The table below lists the outward shift of the neighbours and maximum shift of a host atom of 14 point defects in crystals that contain silicon, all calculated with PBEsol in the unnamed plane-wave code.

```
crystal      crystal structure                                                                                              defect  mean outward shift of neighbours (Å)  max. shift of a host atom (Å)
Si4GeC3                  P-4m2                                                          Si vacancy (next to 4 C), cell of 31 atoms                                  0.17                          0.190
Co3NiSi8                  Cmmm                                         Ni-on-Si antisite (next to 2 Co and 2 Ni), cell of 24 atoms                                  0.04                          0.042
Pt8Si3Ge                  P2/m                                          Pt vacancy (next to 1 Ge, 6 Pt and 3 Si), cell of 23 atoms                                 -0.05                          0.240
Ni6Pt2Si3Ge                 Pm                                                          Ni vacancy (site 1 of 6), cell of 23 atoms                                 -0.03                          0.114
Si3Ge                     P3m1                                                Si vacancy (next to 1 Ge and 3 Si), cell of 71 atoms                                 -0.30                          0.486
CoNiPtSi3                  R3m                                                                 Pt-on-Ni antisite, cell of 24 atoms                                  0.11                          0.158
Si4Ge3C                  P-42m                          Ge-on-Si antisite, −3% biaxial strain in the (001) plane, cell of 32 atoms                                  0.06                          0.069
SiGe                    P2_1/m  Si-on-Ge antisite (next to 1 Ge and 3 Si), +2% biaxial strain in the (001) plane, cell of 64 atoms                                 -0.04                          0.040
Co2SiGe                   P2_1                                   Co-on-Si antisite (next to 7 Co, 5 Ge and 1 Si), cell of 32 atoms                                  0.00                          0.192
CeCo2Si2                I4/mmm                                                                 Co-on-Ce antisite, cell of 25 atoms                                 -0.01                          0.055
SiGe7Sn2                    Cm                                                         Sn vacancy (next to 4 Ge), cell of 29 atoms                                 -0.49                          0.618
CrSi2                   P6_422                                                                        Si vacancy, cell of 26 atoms                                 -0.06                          0.213
SiGe7                   Pmn2_1                                                          Ge vacancy (site 2 of 7), cell of 31 atoms                                 -0.27                          0.451
CoAuSi2                 Pmn2_1                                                          Si vacancy (site 2 of 2), cell of 31 atoms                                 -0.06                          0.419
```

Taken across the table, the crystals with the larger maximum shift of a host atom mostly show the smaller outward shift of the neighbours. The Si vacancy in Si4GeC3 goes against this: its maximum shift of a host atom is larger than that of the Si-on-Ge antisite in SiGe (0.190 Å against 0.040 Å), yet its outward shift of the neighbours is larger (0.17 Å against -0.04 Å). A further case: the Pt-on-Ni antisite in CoNiPtSi3 has a larger maximum shift of a host atom than the Co-on-Ce antisite in CeCo2Si2 (0.158 Å as opposed to 0.055 Å), and yet the outward shift of the neighbours of the Pt-on-Ni antisite in CoNiPtSi3, 0.11 Å, is larger than that of the Co-on-Ce antisite in CeCo2Si2, -0.01 Å.